**Computed density of states near the Fermi level and work function for films that contain silicon**

Below are calculated density of states near the Fermi level and work function for 8 films that contain silicon. The values come from PBEsol calculations run in CP2K. All calculations start from structures previously relaxed with LDA.

| crystal | crystal structure | film | DOS within 0.2 eV of the Fermi level (states/eV per atom) | work function (eV) |
|---|---|---|---|---|
| LaNiSi(110) | I4_1md | 5.8 Å | 0.8 | 3.31 |
| TiSi(100) | Cmmm | 9.0 Å | 0.8 | 4.02 |
| HfSi(001) | Pnma | 10.3 Å | 0.6 | 4.23 |
| Ni2SiGe(100) | – | 9 Å, Ge at the surface | 0.4 | 4.74 |
| Pd2Si(10-10) | P-62m | 22.2 Å | 0.2 | 4.75 |
| TiSi2(010) | Fddd | 10.2 Å | 0.5 | 4.84 |
| Si4Ge3C(010) | Cm | 7.3 Å | 0.2 | 4.87 |
| Ni4PdSi2Ge(100) | – | 9 Å, Pd at the surface | 0.5 | 4.94 |

Work function and density of states near the Fermi level mostly move in opposite directions in this set. Compare Ni4PdSi2Ge(100) and Pd2Si(10-10): work function 4.94 eV and 4.75 eV, density of states near the Fermi level 0.5 states/eV per atom and 0.2 states/eV per atom. Despite the larger work function, Ni4PdSi2Ge(100) has the higher density of states near the Fermi level. With almost equal work functions, 4.84 eV and 4.87 eV, TiSi2(010) and Si4Ge3C(010) still differ clearly in density of states near the Fermi level: 0.5 states/eV per atom against 0.2 states/eV per atom. Of the entries, 3 contain germanium. Their mean work function is 4.85 eV, compared with 4.23 eV for the remainder. The largest work function belongs to Ni4PdSi2Ge(100) and the smallest work function to LaNiSi(110).